**Notes on crystals of space group R-3m: density, minimum optical phonon frequency and elastic constant C13**

Calculations with MACE-MPA-0 in MACE give the density, minimum optical phonon frequency and elastic constant C13 of 7 crystals of space group R-3m. The table collects the results.

| crystal | density (g/cm³) | min. optical phonon at Γ (cm⁻¹) | C13 (GPa) |
|---|---|---|---|
| MgGa2Sb2 | 5.00 | 45.4 | 29 |
| MgGa2P2 | 3.79 | 72.1 | 40 |
| Zr3CrN4 | 7.02 | 97.3 | 153 |
| In2CO | 7.57 | -146.4 | 83 |
| Hf3Nb2C5 | 10.74 | 89.1 | 179 |
| HfGeO4 | 8.63 | -83.7 | 189 |
| Li4GaIn2Sb | 4.83 | 38.2 | 13 |

The density reaches its maximum for Hf3Nb2C5 and its minimum for MgGa2P2. The two values are 10.74 g/cm³ and 3.79 g/cm³. A trend is visible. Crystals with a higher density mostly show a higher elastic constant C13. Not every pair follows this. MgGa2Sb2 has a density of 5.00 g/cm³, and MgGa2P2 one of 3.79 g/cm³. The elastic constant C13 of MgGa2Sb2 is lower, however, at 29 GPa compared with 40 GPa.

Some frequencies in the table are listed as negative. These are imaginary frequencies by convention. They show that the structure is not stable in this form.